For this part of the report, 14 gallium-doped crystals were calculated with MACE-MPA-0 in MACE 0.3.16, and their distance to the site's neighbours and change in volume per atom are given in the table.

```
crystal    crystal structure                                                              defect  mean distance to neighbours (Å)  change in volume (%)
Pt                       hcp                                          Ga-doped, cell of 36 atoms                            2.777                 −0.56
PbS                rock salt                                          Ga-doped, cell of 32 atoms                            2.943                 −1.36
Si7Ge                     R3                                          Ga-doped, cell of 32 atoms                            2.446                  0.05
Ta2Si                   Ibam   Ga-doped, −1% biaxial strain in the (100) plane, cell of 24 atoms                            2.622                  0.51
MgZnO2                  R-3m  Ga-doped, +1% biaxial strain in the (0001) plane, cell of 28 atoms                            2.092                  0.53
ScAl2InO6                 R3                                          Ga-doped, cell of 40 atoms                            2.020                  1.18
ReTeS                  F-43m                                          Ga-doped, cell of 24 atoms                            2.420                  3.19
YAl3                P6_3/mmc                                          Ga-doped, cell of 24 atoms                            3.009                 −0.09
Li                       hcp                                          Ga-doped, cell of 72 atoms                            2.902                 −1.52
CoPtSiGe              Pmc2_1                                          Ga-doped, cell of 32 atoms                            2.662                  1.83
Al2PN                    R3m                                          Ga-doped, cell of 28 atoms                            1.981                  0.10
Al3In2Sb5                R3m                                          Ga-doped, cell of 30 atoms                            2.676                 −1.31
WGe2SnO8                Cmm2                                          Ga-doped, cell of 24 atoms                            2.007                  0.15
MgIn3                 I4/mmm                                          Ga-doped, cell of 36 atoms                            3.236                 −0.85
```

At the top end, the distance to the site's neighbours of Ga-doped MgIn3 was 3.236 Å. At the bottom end was Ga-doped Al2PN, with a distance to the site's neighbours of 1.981 Å. I found that a larger distance to the site's neighbours usually went together with a smaller change in volume per atom. Ga-doped CoPtSiGe and Ga-doped Al2PN went against this. With 2.662 Å, Ga-doped CoPtSiGe had a larger distance to the site's neighbours than Ga-doped Al2PN, which had 1.981 Å. Even so, the change in volume per atom of Ga-doped CoPtSiGe, 1.83 %, was larger than that of Ga-doped Al2PN, 0.10 %. With a distance to the site's neighbours of 2.662 Å, Ga-doped CoPtSiGe was almost level with Ga-doped Al3In2Sb5, which had 2.676 Å. The change in volume per atom of the two, however, was 1.83 % and −1.31 %, a clear difference. The 3 crystals that contain oxygen had a mean distance to the site's neighbours of 2.040 Å, while the mean for the remaining crystals was 2.698 Å.